## Crystals of space group I-4: effective electron mass and band gap

We calculated the effective electron mass and band gap of 7 crystals of space group I-4. The method was PBE+D3, and the program was SIESTA 5.4.2. The crystal structures were relaxed beforehand with PBEsol. The calculations do not give the mean atomic mass. We obtain it from the formula.

```
crystal     mean atomic mass (u)  electron mass (mₑ)  band gap (eV)
Mg2SiSnN4                  31.43                0.25            2.3
ZnHgSnS4                   73.27                0.21            1.5
AlGaIn2Sb4                101.67                0.02            0.3
CsLaAu4O8                  84.84                1.53            1.3
AlInHgTe4                 121.83                0.11            1.2
KLaAu4O8                   78.13                1.70            1.5
NaLaAu4O8                  76.98                2.52            1.5
```

In most cases, a crystal with a larger band gap has a lower mean atomic mass. This is a tendency, not a law. Compare AlInHgTe4 and AlGaIn2Sb4: band gap 1.2 eV and 0.3 eV, mean atomic mass 121.83 u and 101.67 u. Here the crystal with the larger band gap has the higher mean atomic mass, against the trend. The band gap is largest for Mg2SiSnN4 (2.3 eV) and smallest for AlGaIn2Sb4 (0.3 eV).